Calculated change in volume per atom, maximum gap near the Fermi level and distance to the site's neighbours for point defects in crystals that contain silicon

For 9 point defects in crystals that contain silicon, the change in volume per atom, maximum gap near the Fermi level and distance to the site's neighbours were computed at the r2SCAN+D4 level in the unnamed code and are listed here.

```
crystal  crystal structure                      defect  change in volume (%)  max. gap near the Fermi level (eV)  mean distance to neighbours (Å)
Mg2Si         antifluorite  Sb-doped, cell of 48 atoms                  0.70                                 0.3                            2.791
BaSi2                 Pnma                    3.12% Cl                  0.22                                 0.5                            3.133
MgSiP2               I-42d  Ga-doped, cell of 64 atoms                  0.41                                 1.5                            2.341
SiC                 P6_3mc  Bi-doped, cell of 32 atoms                  4.48                                 1.6                            2.160
SiSe2                 Ibam  In-doped, cell of 48 atoms                  0.75                                 2.1                            2.578
Mg2SiO4             spinel  Se-doped, cell of 28 atoms                  8.07                                 3.0                            2.120
ZnSiO3                Ibam  Mg-doped, cell of 40 atoms                 -0.05                                 4.2                            1.923
Ca2SiO4             I4/mmm                       5% Se                  8.46                                 4.6                            2.304
SiO2              P4_12_12   C-doped, cell of 48 atoms                 -4.91                                 6.4                            1.390
```

The largest maximum gap near the Fermi level in the table was found for C-doped SiO2, at 6.4 eV. The smallest maximum gap near the Fermi level was that of Sb-doped Mg2Si, at 0.3 eV. On the whole, the distance to the site's neighbours tended to be smaller where the maximum gap near the Fermi level was larger. Comparing Ca2SiO4 with 5% Se with Se-doped Mg2SiO4 gave an exception. Ca2SiO4 with 5% Se had a larger maximum gap near the Fermi level, 4.6 eV against 3.0 eV, and still a distance to the site's neighbours that was larger, 2.304 Å against 2.120 Å.